Calculation of gap between filled and empty levels and maximum atomic spin moment for point defects in crystals that contain silicon

For 7 point defects in crystals that contain silicon, the gap between filled and empty levels and maximum atomic spin moment were calculated with SIESTA 5.4.2 at the BLYP level. The results are given in the table. The calculations were based on structures relaxed in advance with PBEsol.

| crystal | crystal structure | defect | gap between filled and empty levels (eV) | max. spin moment of an atom (μB) |
|---|---|---|---|---|
| Mg2SiO4 | spinel | In-doped, cell of 28 atoms | 0.000 | 0.2 |
| Si2N2O | Cmc2_1 | Sb-doped, cell of 30 atoms | 0.478 | 0.3 |
| HfSi2GeO8 | I-4 | Si vacancy (site 1 of 2), cell of 23 atoms | 0.600 | 0.7 |
| SnSiO4 | P2_1 | P-doped, cell of 24 atoms | 1.119 | 0.7 |
| HfSiO4 | I4_1/amd | Nb-doped, cell of 36 atoms | 0.748 | 0.7 |
| Si3N4 | P6_3/m | Si vacancy, cell of 27 atoms | 0.000 | 0.8 |
| Li2TiSiO5 | P4/nmm | Li-on-Ti antisite, cell of 36 atoms | 0.034 | 1.2 |

No systematic dependence of the maximum atomic spin moment on the gap between filled and empty levels can be discerned from these data.